This table contains 10 point defects in crystals that contain tungsten. Their substitution energy and change in volume per atom were computed with MACE-MPA-0+D3(BJ) in MACE.

```json
[
  {"crystal": "WMoS4", "crystal structure": "P-6m2", "defect": "Cl-doped, cell of 24 atoms", "substitution energy (eV)": 0.61, "change in volume (%)": 1.034},
  {"crystal": "WS2", "crystal structure": "P6_3/mmc", "defect": "Cl-doped, +2.4% biaxial strain in the (0001) plane, cell of 24 atoms", "substitution energy (eV)": 0.56, "change in volume (%)": 0.634},
  {"crystal": "WTeS", "crystal structure": "P-6m2", "defect": "Bi-doped, cell of 24 atoms", "substitution energy (eV)": 0.66, "change in volume (%)": 0.179},
  {"crystal": "WMo3Se2S6", "crystal structure": "Pmm2", "defect": "Br-doped, cell of 24 atoms", "substitution energy (eV)": 0.46, "change in volume (%)": 1.763},
  {"crystal": "W4Se7S", "crystal structure": "P3m1", "defect": "Mo-doped, cell of 36 atoms", "substitution energy (eV)": -0.25, "change in volume (%)": -0.135},
  {"crystal": "W3MoSe8", "crystal structure": "P-6m2", "defect": "Sb-doped, cell of 36 atoms", "substitution energy (eV)": 1.70, "change in volume (%)": 0.230},
  {"crystal": "WTeSe", "crystal structure": "P6_3mc", "defect": "As-doped, cell of 24 atoms", "substitution energy (eV)": -0.13, "change in volume (%)": -0.429},
  {"crystal": "WMo3S8", "crystal structure": "Pmm2", "defect": "N-doped, cell of 24 atoms", "substitution energy (eV)": 2.41, "change in volume (%)": -1.185},
  {"crystal": "WMo2S6", "crystal structure": "Cm", "defect": "V-doped, cell of 27 atoms", "substitution energy (eV)": 0.05, "change in volume (%)": -0.673},
  {"crystal": "W4SeS7", "crystal structure": "P3m1", "defect": "I-doped, cell of 48 atoms", "substitution energy (eV)": 1.67, "change in volume (%)": 1.619}
]
```

The substitution energy ranges from -0.25 eV for Mo-doped W4Se7S to 2.41 eV for N-doped WMo3S8. No clear relation between the substitution energy and the change in volume per atom is apparent in this table. Sb-doped W3MoSe8 and I-doped W4SeS7 are nearly alike in substitution energy (1.70 eV and 1.67 eV) yet differ clearly in change in volume per atom (0.230 % and 1.619 %). All defects are taken as neutral. Their energies are given for atoms exchanged with the pure elements.